# A survey of change in volume per atom, substitution energy and distance to the site's neighbours in phosphorus-doped crystals

Below, 7 phosphorus-doped crystals are compared by their change in volume per atom, substitution energy and distance to the site's neighbours, each calculated with PET-MAD-S 1.6+D3(BJ) as implemented in UPET 0.3.1.

```
crystal	crystal structure	defect	change in volume (%)	substitution energy (eV)	mean distance to neighbours (Å)
Si4SnC5	P3m1	P-doped, cell of 40 atoms	2.62	0.7	2.160
WMoTeS3	P3m1	P-doped, cell of 36 atoms	0.25	1.5	2.424
WSeS	P-6m2	P-doped, cell of 24 atoms	-0.14	1.5	2.432
HfS2	CdI2 type	P-doped, +1.6% biaxial strain in the (0001) plane, cell of 27 atoms	-0.48	2.7	2.522
CdSe	zinc blende	P-doped, cell of 32 atoms	-0.57	1.9	2.475
Zr2Sn2Se5S3	Cm	P-doped, cell of 24 atoms	-0.57	2.0	2.576
GaInSe2	R3m	P-doped, cell of 28 atoms	-0.80	1.6	2.490
```

Broadly, crystals with a larger distance to the site's neighbours tend to have a smaller change in volume per atom. Not every crystal follows this pattern. Compare P-doped HfS2 and P-doped CdSe, whose distance to the site's neighbours values are 2.522 Å and 2.475 Å, respectively. Although the distance to the site's neighbours of P-doped HfS2 is larger, its change in volume per atom (−0.48 %) is larger than that of P-doped CdSe (−0.57 %). The 4 crystals that contain selenium have a mean change in volume per atom of −0.52 %, compared with 0.80 % for the rest.